## Crystals that contain copper: calculated Young's modulus, volume per atom and formation energy

The Young's modulus, volume per atom and formation energy of 7 crystals that contain copper were calculated with MACE-MPA-0, using MACE, and are collected in the table.

| crystal | Young's modulus (GPa) | volume per atom (Å³) | formation energy (eV/atom) |
|---|---|---|---|
| Co2NiCu (Cmmm) | 241.29 | 11.20 | 0.10 |
| MgZnCu2O4 (Pm) | 73.83 | 12.01 | -1.33 |
| ScGaCu2O4 (P312) | 126.45 | 12.33 | -1.96 |
| Cu5W (R-3c) | 143.51 | 12.61 | 0.32 |
| Cu5W (P6_322) | 139.86 | 12.65 | 0.32 |
| AlCu2Ag (P4mm) | 67.24 | 14.03 | -0.07 |
| Al8CoCu2Ru (I4/mmm) | 154.19 | 16.05 | -0.28 |

The volume per atom shows no systematic dependence on the Young's modulus among these crystals. Among the entries, the largest volume per atom belongs to Al8CoCu2Ru, at 16.05 Å³, and the smallest to Co2NiCu, at 11.20 Å³.